## Calculated volume per atom, density and formation energy of crystals of space group I-4

The following table gives calculated volume per atom, density and formation energy for 10 crystals of space group I-4. The calculations used LDA as implemented in VASP. Mean atomic masses in the table follow from the formulas and are not outputs of the calculations.

| crystal | volume per atom (Å³) | density (g/cm³) | mean atomic mass (u) | formation energy (eV/atom) |
|---|---|---|---|---|
| Hg2SnSe4 | 26.73 | 7.417 | 119.40 | -0.2489 |
| TiHg2Se4 | 25.50 | 7.117 | 109.28 | -0.4466 |
| BaSrAgSbO6 | 13.45 | 6.799 | 55.06 | -2.1116 |
| AgAuHgSiS4 | 21.05 | 6.524 | 82.72 | -0.3357 |
| Ca2WMoO8 | 12.23 | 5.522 | 40.66 | -2.9484 |
| AlInCu2Se4 | 22.07 | 5.500 | 73.10 | -0.5109 |
| Ga5As4P | 21.56 | 5.232 | 67.93 | -0.3372 |
| AlGa4As5 | 22.19 | 5.092 | 68.05 | -0.3469 |
| BeSeO4 | 12.39 | 3.394 | 25.33 | -1.6188 |
| BeSO4 | 11.23 | 2.589 | 17.51 | -2.2263 |

Among the crystals listed, Hg2SnSe4 has the largest volume per atom, at 26.73 Å³, and BeSO4 the smallest volume per atom, at 11.23 Å³. A higher mean atomic mass tends to go with a larger volume per atom, although not in every case. AgAuHgSiS4 has a higher mean atomic mass than AlGa4As5 (82.72 u against 68.05 u), yet its volume per atom is smaller, at 21.05 Å³ against 22.19 Å³. The mean volume per atom is 12.32 Å³ for the 4 crystals that contain oxygen and 23.18 Å³ for all other crystals in the table.